**Density and birefringence across crystals that contain potassium**

Below you'll find 12 crystals that contain potassium with their density and birefringence. These are calculated values. The method was PBE, run in VASP 6.6.1. Not all of these crystals are known to be makeable. Calculations of this kind cannot settle that. Some exist only on paper.

```json
[
  {"crystal": "KLi4Ag3S4 (P-43m)", "density (g/cm³)": 3.6, "birefringence, extraordinary less ordinary index": 0.000},
  {"crystal": "K2CdSe2O6 (R-3m)", "density (g/cm³)": 3.9, "birefringence, extraordinary less ordinary index": -0.216},
  {"crystal": "CsKSnH6O6 (R3)", "density (g/cm³)": 3.5, "birefringence, extraordinary less ordinary index": 0.027},
  {"crystal": "K3AgSe2O8 (P-3m1)", "density (g/cm³)": 3.5, "birefringence, extraordinary less ordinary index": -0.017},
  {"crystal": "KSrBr3 (P4/mbm)", "density (g/cm³)": 3.0, "birefringence, extraordinary less ordinary index": 0.008},
  {"crystal": "K2ZrAl2O6 (R-3m)", "density (g/cm³)": 3.0, "birefringence, extraordinary less ordinary index": -0.044},
  {"crystal": "K3TiF7 (P4/mbm)", "density (g/cm³)": 2.6, "birefringence, extraordinary less ordinary index": 0.017},
  {"crystal": "K3Sb (Fm-3m)", "density (g/cm³)": 2.5, "birefringence, extraordinary less ordinary index": 0.000},
  {"crystal": "K2MgZnF6 (Fm-3m)", "density (g/cm³)": 3.4, "birefringence, extraordinary less ordinary index": 0.000},
  {"crystal": "KNaTaNbO6 (F-43m)", "density (g/cm³)": 5.6, "birefringence, extraordinary less ordinary index": 0.000},
  {"crystal": "KAlGeO4 (P6_3)", "density (g/cm³)": 3.0, "birefringence, extraordinary less ordinary index": -0.014},
  {"crystal": "KNbO3 (cubic perovskite)", "density (g/cm³)": 4.6, "birefringence, extraordinary less ordinary index": 0.000}
]
```

Sorting by birefringence doesn't bring the density into any clear order. For density, KNaTaNbO6 is at the top with 5.6 g/cm³. K3Sb is at the bottom with 2.5 g/cm³.